## Calculated defect formation energy and maximum gap near the Fermi level for point defects in crystals that contain cadmium

The table listed the defect formation energy and maximum gap near the Fermi level of 8 point defects in crystals that contain cadmium, calculated with LDA in SIESTA 5.4.2.

| crystal | crystal structure | defect | defect formation energy (eV) | max. gap near the Fermi level (eV) |
|---|---|---|---|---|
| Be5CdO6 | Cm | Be vacancy (site 3 of 5), cell of 35 atoms | 8.4 | 2.868 |
| CdZnS2 | R3m | Zn vacancy, cell of 27 atoms | 4.0 | 1.624 |
| MgZnCd4Se6 | Pm | H interstitial, cell of 25 atoms | 1.8 | 0.913 |
| Mg2ZnCdO4 | P3m1 | Zn interstitial, cell of 33 atoms | 1.7 | 0.536 |
| Cd2HgTe3 | I-4m2 | Cd interstitial, cell of 31 atoms | 0.9 | 0.541 |
| ZnCd3Se4 | P-43m | Zn-on-Cd antisite, cell of 32 atoms | -0.1 | 0.696 |
| Zn3CdHg2Te6 | P3m1 | Cd-on-Hg antisite (site 2 of 2), cell of 36 atoms | -0.3 | 0.250 |
| Cd2SeS | Pmn2_1 | S-on-Se antisite, cell of 32 atoms | -0.3 | 0.888 |

The crystals with the higher defect formation energy generally also had the larger maximum gap near the Fermi level. Not every crystal followed this tendency. The Zn interstitial in Mg2ZnCdO4, with a defect formation energy of 1.7 eV, had a higher defect formation energy than the S-on-Se antisite in Cd2SeS (-0.3 eV), yet its maximum gap near the Fermi level of 0.536 eV was smaller than the 0.888 eV of the S-on-Se antisite in Cd2SeS. All defects were neutral. Their energies referred to atoms exchanged with the pure elements.